The table gives the elastic constant C33, longitudinal speed of sound and minimum optical phonon frequency calculated for 9 crystals of space group R-3m. The calculations were performed with UPET at the PET-OMat-S level.

| crystal | C33 (GPa) | longitudinal speed of sound (km/s) | min. optical phonon at Γ (cm⁻¹) |
|---|---|---|---|
| HgPSe2 | 78 | 3.233 | 42.45 |
| TbLuTe2 | 75 | 3.269 | 46.32 |
| Sc4GaPt3 | 185 | 4.110 | 26.46 |
| NiCu4 | 272 | 5.107 | 69.78 |
| Li2GaNi3 | 184 | 5.394 | 93.81 |
| Al4NiPtRu2 | 333 | 5.875 | 130.60 |
| ZrNb6N7 | 333 | 6.955 | 71.99 |
| Nb5CN4 | 370 | 7.222 | 78.92 |
| VCr4N5 | 343 | 7.957 | 93.25 |

In most cases, the longitudinal speed of sound is higher where the minimum optical phonon frequency is higher. A deviation is observed for Li2GaNi3 compared with ZrNb6N7. Its minimum optical phonon frequency is higher (93.81 cm⁻¹ against 71.99 cm⁻¹), but its longitudinal speed of sound (5.394 km/s) is lower than that of ZrNb6N7 (6.955 km/s).